The maximum zone-centre phonon frequency without LO shift, formation energy and lattice parameter a of crystals of the CsCl type that contain nickel

This table gives calculated values of the maximum zone-centre phonon frequency without LO shift, formation energy and lattice parameter a for 8 crystals of the CsCl type that contain nickel, with every calculation done in SevenNet 0.13.0 at the SevenNet-0 level.

| crystal | max. phonon at Γ, no LO shift (cm⁻¹) | formation energy (eV/atom) | a (Å) |
|---|---|---|---|
| NiGe | 150 | −0.1055 | 2.95 |
| NiMo | 159 | 0.0496 | 3.00 |
| NiPt | 177 | −0.0537 | 2.98 |
| NiAg | 198 | 0.3109 | 3.04 |
| MnNi | 209 | −0.0664 | 2.92 |
| AlNi | 219 | −0.6697 | 2.89 |
| NiSi | 272 | −0.3321 | 2.85 |
| FeNi | 275 | 0.0304 | 2.85 |

The maximum zone-centre phonon frequency without LO shift ranges from 150 cm⁻¹ for NiGe, which has the lowest maximum zone-centre phonon frequency without LO shift, up to 275 cm⁻¹ for FeNi, which has the highest maximum zone-centre phonon frequency without LO shift. In most cases, the crystals with a larger lattice parameter a are the ones whose maximum zone-centre phonon frequency without LO shift is lower, so the two properties tend to change in opposite directions. NiAg does not follow this trend, however: its lattice parameter a is larger than that of NiGe (3.04 Å against 2.95 Å), yet its maximum zone-centre phonon frequency without LO shift, 198 cm⁻¹, is higher than the 150 cm⁻¹ of NiGe.